The table lists the maximum atomic spin moment and maximum gap near the Fermi level of 9 point defects in crystals that contain hafnium, as calculated with AM05 in VASP 6.6.1. The calculations were based on structures previously relaxed with PBE.

| crystal | crystal structure | defect | max. spin moment of an atom (μB) | max. gap near the Fermi level (eV) |
|---|---|---|---|---|
| Li2HfWO6 | R3 | Pd-doped, cell of 40 atoms | 0.748 | 0.7 |
| HfGeO4 | I4_1/a | Nb-doped, cell of 24 atoms | 0.742 | 3.3 |
| Zr3HfO8 | P-42m | Nb-doped, cell of 24 atoms | 0.727 | 3.2 |
| HfSiO4 | I4_1/amd | Si vacancy, cell of 35 atoms | 0.698 | 4.3 |
| Hf2SiGeO8 | I-4 | Ta-doped, cell of 24 atoms | 0.672 | 3.6 |
| Zr2HfTiSi4O16 | C2 | Si vacancy (site 1 of 3), cell of 23 atoms | 0.577 | 2.3 |
| Na3HfF8 | Cmcm | H interstitial, cell of 25 atoms | 0.447 | 5.6 |
| HfGe5N8 | Pm | C-doped, cell of 28 atoms | 0.384 | 0.4 |
| Hf3TiO8 | P-43m | Ta-doped, cell of 48 atoms | 0.302 | 3.4 |

The H interstitial in Na3HfF8 has the largest maximum gap near the Fermi level of the table, 5.6 eV, and C-doped HfGe5N8 the smallest, 0.4 eV. The maximum gap near the Fermi level and the maximum atomic spin moment do not appear to be related in any clear way here.